For 14 crystals of space group P4/mmm, the table reports the formation energy, Fermi velocity, minimum optical phonon frequency and mean nearest-neighbour distance. These are calculated values: VASP 6.6.1 was used with PBEsol throughout.

```json
[
  {"crystal": "InSnTe2", "formation energy (eV/atom)": -0.275, "mean Fermi velocity (×10⁵ m/s)": 6.0, "min. optical phonon at Γ (cm⁻¹)": 30.01, "mean nearest-neighbour distance (Å)": 3.109},
  {"crystal": "Zr2CuPt", "formation energy (eV/atom)": -0.550, "mean Fermi velocity (×10⁵ m/s)": 3.8, "min. optical phonon at Γ (cm⁻¹)": 75.23, "mean nearest-neighbour distance (Å)": 2.823},
  {"crystal": "TiNb3", "formation energy (eV/atom)": 0.028, "mean Fermi velocity (×10⁵ m/s)": 3.9, "min. optical phonon at Γ (cm⁻¹)": 101.00, "mean nearest-neighbour distance (Å)": 2.809},
  {"crystal": "NbZn", "formation energy (eV/atom)": -0.086, "mean Fermi velocity (×10⁵ m/s)": 6.1, "min. optical phonon at Γ (cm⁻¹)": 180.20, "mean nearest-neighbour distance (Å)": 2.796},
  {"crystal": "Hg2Pd", "formation energy (eV/atom)": -0.176, "mean Fermi velocity (×10⁵ m/s)": 8.1, "min. optical phonon at Γ (cm⁻¹)": 47.34, "mean nearest-neighbour distance (Å)": 2.776},
  {"crystal": "CoRuMo2", "formation energy (eV/atom)": 0.048, "mean Fermi velocity (×10⁵ m/s)": 4.6, "min. optical phonon at Γ (cm⁻¹)": 144.36, "mean nearest-neighbour distance (Å)": 2.626},
  {"crystal": "Ti2CoMo", "formation energy (eV/atom)": -0.262, "mean Fermi velocity (×10⁵ m/s)": 2.8, "min. optical phonon at Γ (cm⁻¹)": 138.76, "mean nearest-neighbour distance (Å)": 2.613},
  {"crystal": "ScAlP2", "formation energy (eV/atom)": -0.861, "mean Fermi velocity (×10⁵ m/s)": 6.0, "min. optical phonon at Γ (cm⁻¹)": 60.63, "mean nearest-neighbour distance (Å)": 2.568},
  {"crystal": "Al2CoMo", "formation energy (eV/atom)": -0.341, "mean Fermi velocity (×10⁵ m/s)": 4.0, "min. optical phonon at Γ (cm⁻¹)": 138.81, "mean nearest-neighbour distance (Å)": 2.506},
  {"crystal": "AlCoCu2", "formation energy (eV/atom)": -0.212, "mean Fermi velocity (×10⁵ m/s)": 3.6, "min. optical phonon at Γ (cm⁻¹)": 175.83, "mean nearest-neighbour distance (Å)": 2.466},
  {"crystal": "Zr2BC", "formation energy (eV/atom)": -0.647, "mean Fermi velocity (×10⁵ m/s)": 6.8, "min. optical phonon at Γ (cm⁻¹)": 193.03, "mean nearest-neighbour distance (Å)": 2.378},
  {"crystal": "FeSi2", "formation energy (eV/atom)": -0.513, "mean Fermi velocity (×10⁵ m/s)": 2.4, "min. optical phonon at Γ (cm⁻¹)": 229.69, "mean nearest-neighbour distance (Å)": 2.337},
  {"crystal": "ScNbC2", "formation energy (eV/atom)": -0.655, "mean Fermi velocity (×10⁵ m/s)": 4.7, "min. optical phonon at Γ (cm⁻¹)": 221.55, "mean nearest-neighbour distance (Å)": 2.233},
  {"crystal": "TiAlN2", "formation energy (eV/atom)": -1.519, "mean Fermi velocity (×10⁵ m/s)": 6.7, "min. optical phonon at Γ (cm⁻¹)": 283.19, "mean nearest-neighbour distance (Å)": 2.064}
]
```

There is a tendency, with some exceptions, for the mean nearest-neighbour distance to be smaller in crystals where the minimum optical phonon frequency is higher. NbZn and ScAlP2 go against this tendency. The minimum optical phonon frequency of NbZn (180.20 cm⁻¹) is higher than that of ScAlP2 (60.63 cm⁻¹), yet its mean nearest-neighbour distance (2.796 Å) is larger than the mean nearest-neighbour distance of ScAlP2 (2.568 Å).